The table lists band gap, effective hole mass and mean nearest-neighbour distance for 8 crystals of space group P-43m. All values were calculated with LDA in CP2K.

| crystal | band gap (eV) | hole mass (mₑ) | mean nearest-neighbour distance (Å) |
|---|---|---|---|
| AlGa3Sb4 | 0.4 | 0.067 | 2.63 |
| Ga3AlAs4 | 0.8 | 0.115 | 2.43 |
| MgCd3Se4 | 0.8 | 0.205 | 2.58 |
| Al4SbAs3 | 0.8 | 0.210 | 2.48 |
| Al3GaP4 | 1.5 | 0.310 | 2.35 |
| Al4AsP3 | 1.2 | 0.312 | 2.37 |
| Mg3CdSe4 | 1.8 | 0.370 | 2.57 |
| Sc3GaN4 | 2.0 | 2.262 | 2.02 |

- Sc3GaN4 has the largest band gap in the table, 2.0 eV. AlGa3Sb4 has the smallest band gap, 0.4 eV.
- Most pairs of crystals follow one pattern. The one with the larger effective hole mass also has the larger band gap.
- Not every pair fits. For Al4AsP3 the effective hole mass is 0.312 mₑ, for Al3GaP4 it is 0.310 mₑ, so Al4AsP3 has the larger effective hole mass. Its band gap, 1.2 eV, is still smaller than that of Al3GaP4, 1.5 eV.
- Crystals that contain aluminium, 5 of them, have a mean band gap of 0.9 eV. The remaining ones have a mean of 1.5 eV.